This table covers 6 crystals of space group P-3m1. For each crystal it gives the net spin moment per atom and mean nearest-neighbour distance. The values come from calculations with LDA, run in VASP.

```
crystal    net moment per atom (μB)  mean nearest-neighbour distance (Å)
CoPd                          1.000                                2.463
LiCrS2                        0.743                                2.405
Nb2CrCN2                      0.353                                2.122
TiNbCrN3                      0.317                                2.074
TiVCrN3                       0.278                                2.033
RbFeMo2O8                     0.083                                1.856
```

Among these crystals, the mean nearest-neighbour distance is largest for CoPd (2.463 Å). It is smallest for RbFeMo2O8 (1.856 Å). Every crystal keeps its place when the table is sorted by mean nearest-neighbour distance instead of net spin moment per atom.